### Results for crystals of space group P4/nmm that contain antimony: volume per atom and lattice parameter c

We calculated volume per atom and lattice parameter c for 6 crystals of space group P4/nmm that contain antimony with rev-vdW-DF2 in CP2K, and the results are collected in the table below. Keep in mind that the mean atomic mass is taken from the formula rather than calculated.

| crystal | volume per atom (Å³) | mean atomic mass (u) | c (Å) |
|---|---|---|---|
| TaSiSb | 18.667 | 110 | 8.2170 |
| TiGeSb | 19.480 | 81 | 8.2815 |
| NbGeSb | 19.835 | 96 | 8.3201 |
| LiZnSb | 21.330 | 65 | 6.7879 |
| ZrGeSb | 21.839 | 95 | 8.7094 |
| SrCu2Sb2 | 23.339 | 92 | 10.8525 |

In most cases a larger volume per atom goes along with a larger lattice parameter c. LiZnSb and TiGeSb are a case where it does not hold. LiZnSb has 21.330 Å³ for volume per atom and TiGeSb has 19.480 Å³, yet the lattice parameter c of LiZnSb is smaller, at 6.7879 Å against 8.2815 Å.